In this round I calculated minimum direct gaps for 20 crystals that contain sulfur using VASP 6.6.1 with HSE06, and I list the values here. For the structures I used geometries previously relaxed with PBE. The mean atomic mass column is taken from the formulas and not from any of the runs.

\begin{tabular}{lrrr}
\hline
crystal & structure & minimum direct gap (eV) & mean atomic mass (u) \\
\hline
Mg2SeS & R3m & 3.582 & 39.9 \\
Zr2HfTiS8 & P-42m & 1.584 & 55.4 \\
Pb5Te2S3 & I-4m2 & 1.099 & 138.7 \\
Ba2YCu5S6 & C2/m & 2.134 & 62.4 \\
Mg3ZnS4 & Cmmm & 2.506 & 33.3 \\
Be3HgSeS3 & P3m1 & 2.179 & 50.3 \\
Pb4SeS3 & R-3m & 0.958 & 125.5 \\
GaSbTeS2 & Imm2 & 0.452 & 76.6 \\
MgS & wurtzite & 4.451 & 28.2 \\
CsGaS2 & C2/c & 4.125 & 66.7 \\
CdPbTeS & R3m & 2.232 & 119.8 \\
MgCd3Se2S2 & P3m1 & 2.020 & 72.9 \\
PtPb3S8 & R-3m & 0.842 & 89.4 \\
Mg5Se3S2 & I-4m2 & 3.703 & 42.3 \\
SnPb2Se2S & P3m1 & 0.570 & 120.5 \\
CdPbSeS & P3m1 & 2.333 & 107.7 \\
ZnHgSeS & R3m & 1.119 & 94.3 \\
Mg5Se2S3 & R3m & 3.671 & 37.6 \\
Cd4Hg2Te5S & P3m1 & 0.261 & 126.7 \\
CdSnTeS & R3m & 2.082 & 97.7 \\
\hline
\end{tabular}

As far as I can see, the mean atomic mass tends to run against the minimum direct gap: where the minimum direct gap is larger, the mean atomic mass is usually lower. The trend does not hold for CdPbSeS and Zr2HfTiS8. Although the minimum direct gap of CdPbSeS is larger (2.333 eV compared with 1.584 eV), its mean atomic mass of 107.7 u is higher than the 55.4 u of Zr2HfTiS8. For the 6 entries that contain magnesium, I get a mean minimum direct gap of 3.322 eV. The other crystals give a mean of 1.569 eV.